A survey of ionisation energy and electron affinity in films with (001) faces

Listed below are 7 films with (001) faces together with their ionisation energy and electron affinity, as calculated with LAK in VASP. All structures were first relaxed with PBEsol and then used as they were.

```
crystal      crystal structure    film  ionisation energy (eV)  electron affinity (eV)
CdSnO3(001)               C2/m   7.0 Å                   8.014                   6.256
YInN2(001)            I4_1/amd   4.6 Å                   3.743                   3.693
HfO2(001)               P2_1/c  10.3 Å                   7.498                   3.291
PbS(001)             rock salt  14.7 Å                   4.434                   3.136
ScAlN2(001)           I4_1/amd   6.3 Å                   3.979                   2.124
LiI(001)             rock salt  14.8 Å                   6.292                   1.095
LiCl(001)            rock salt  15.4 Å                   7.539                   0.742
```

The electron affinity does not follow the ionisation energy in any recognisable way across this set.